# How crystals of space group Pm-3n compare in density and volume per atom

For 7 crystals of space group Pm-3n, we calculated the density and volume per atom with PBE, using VASP, and gathered the results in the table. The average atomic mass comes from the chemical formula rather than from the calculations.

| crystal | density (g/cm³) | volume per atom (Å³) | mean atomic mass (u) |
|---|---|---|---|
| Ca3As | 2.7 | 30.26 | 48.79 |
| HfO3 | 10.8 | 8.74 | 56.62 |
| Ge3S | 5.3 | 19.55 | 62.49 |
| CdSe | 4.3 | 37.04 | 95.69 |
| Cs3H | 2.3 | 73.72 | 99.93 |
| PtGe3 | 9.6 | 17.94 | 103.24 |
| Sm3Ta | 9.2 | 28.52 | 158.01 |

No crystal in the table exceeds the volume per atom of Cs3H, at 73.72 Å³, and none falls below that of HfO3, at 8.74 Å³. Here volume per atom and density pull in opposite directions. Where the volume per atom is larger, the density is usually lower. Not every crystal fits. CdSe has a volume per atom of 37.04 Å³ and Ca3As one of 30.26 Å³, so the volume per atom of CdSe is larger. Yet the density of CdSe is higher: 4.3 g/cm³ against 2.7 g/cm³. Why is CdSe denser than Ca3As when its atoms take up more space? The heavier average mass of its atoms, 95.69 u against 48.79 u, explains it. Density is simply mean atomic mass divided by volume per atom, and here the mass wins.